Crystals that contain oxygen: calculated band gaps

We report the band gaps of 10 crystals that contain oxygen, calculated at the AM05 level with SIESTA 5.4.2. Structural relaxation was carried out beforehand at the PBEsol level. The mean atomic mass listed in the table is obtained from the composition alone and not from the calculations.

```
crystal,structure,mean atomic mass (u),band gap (eV)
WMoO6,P4/mmm,46.97,0.0
KLaRu2O6,P4/mmm,47.61,0.0
KYPb2O6,I-42m,63.84,0.0
CdO,rock salt,64.20,0.0
Ba2ZrTiO6,P4/mmm,50.97,1.8
LuVO4,I4_1/a,48.32,2.5
Ge2N2O,Cmc2_1,37.85,2.7
CaSnO3,R-3,41.36,3.1
Ba2CaB2O6,C2/m,39.30,4.2
Si2CO6,C222,18.24,6.1
```

The mean atomic mass of KLaRu2O6 (47.61 u) is very close to that of LuVO4 (48.32 u), whereas their band gaps are distinctly different, at 0.0 eV and 2.5 eV respectively. In broad terms, the band gap tends to be smaller where the mean atomic mass is higher. One exception is Ba2ZrTiO6 relative to WMoO6. The mean atomic mass is 50.97 u for Ba2ZrTiO6 and 46.97 u for WMoO6, but the band gap of Ba2ZrTiO6, 1.8 eV, is larger than the 0.0 eV of WMoO6.